# Calculated formation energy, mean nearest-neighbour distance and density for crystals that contain aluminium

For 10 crystals that contain aluminium, the formation energy, mean nearest-neighbour distance and density were computed at the PET-OMat-S level in UPET and are listed here.

```
crystal         structure  formation energy (eV/atom)  mean nearest-neighbour distance (Å)  density (g/cm³)
AlAu               P2_1/m                     -0.4170                               2.6070           10.605
AlIn3Cu2Au2Te8         C2                     -0.2736                               2.6781            6.218
Al2CoNi              Cmmm                     -0.6169                               2.4809            6.014
AlIn3PN3               Pm                     -0.1456                               2.1177            5.512
AlIn5As6             P3m1                     -0.2596                               2.6254            5.087
AlGa4As3N2            R3m                     -0.1886                               2.1937            5.062
Al2Cu               P-3m1                     -0.1066                               2.5744            4.439
Al2Ga3As4P             Cm                     -0.4076                               2.4454            4.271
AlGaB2N4             P3m1                     -0.7290                               1.6833            4.237
Al3As2P              C222                     -0.5251                               2.4273            3.205
```

The mean nearest-neighbour distance did not follow the formation energy in any clear way here. Taking only the 3 crystals that contain indium gave a mean formation energy of -0.2263 eV/atom. The other crystals averaged -0.4273 eV/atom. The formation energy ranged from -0.7290 eV/atom for AlGaB2N4 to -0.1066 eV/atom for Al2Cu.